Table of distance to the site's neighbours and density of states near the Fermi level for sodium-doped crystals

For 11 sodium-doped crystals, I calculated the distance to the site's neighbours and density of states near the Fermi level with r2SCAN in the unnamed plane-wave code. The results are in the table below.

| crystal | crystal structure | defect | mean distance to neighbours (Å) | DOS within 0.4 eV of the Fermi level (states/eV per atom) |
|---|---|---|---|---|
| KHg2 | Imma | Na-doped, cell of 24 atoms | 3.7502 | 0.442 |
| AuSn | NiAs type | Na-doped, cell of 32 atoms | 2.9755 | 0.326 |
| Ir | fcc | Na-doped, cell of 27 atoms | 2.7287 | 0.914 |
| WSi2 | I4/mmm | Na-doped, cell of 48 atoms | 2.6664 | 0.123 |
| Sr6TaO8 | Fm-3m | Na-doped, cell of 30 atoms | 2.6040 | 0.207 |
| FeNi3 | Cu3Au type | Na-doped, cell of 32 atoms | 2.5709 | 0.575 |
| Sc2C | CdI2 type | Na-doped, cell of 27 atoms | 2.5707 | 0.672 |
| MoP | WC type | Na-doped, cell of 36 atoms | 2.5540 | 0.373 |
| HfC | rock salt | Na-doped, cell of 32 atoms | 2.4336 | 0.244 |
| HfMoC2 | P-3m1 | Na-doped, cell of 36 atoms | 2.4195 | 0.330 |
| LiOsO3 | R-3c | Na-doped, cell of 40 atoms | 2.1274 | 0.530 |

There is no evident connection between the distance to the site's neighbours and the density of states near the Fermi level among these crystals. At 0.914 states/eV per atom, the density of states near the Fermi level of Na-doped Ir is the highest in the table. That of Na-doped WSi2, at 0.123 states/eV per atom, is the lowest. The distance to the site's neighbours is 2.6040 Å for Na-doped Sr6TaO8 and 2.5707 Å for Na-doped Sc2C, practically the same. The density of states near the Fermi level, by contrast, is 0.207 states/eV per atom and 0.672 states/eV per atom respectively.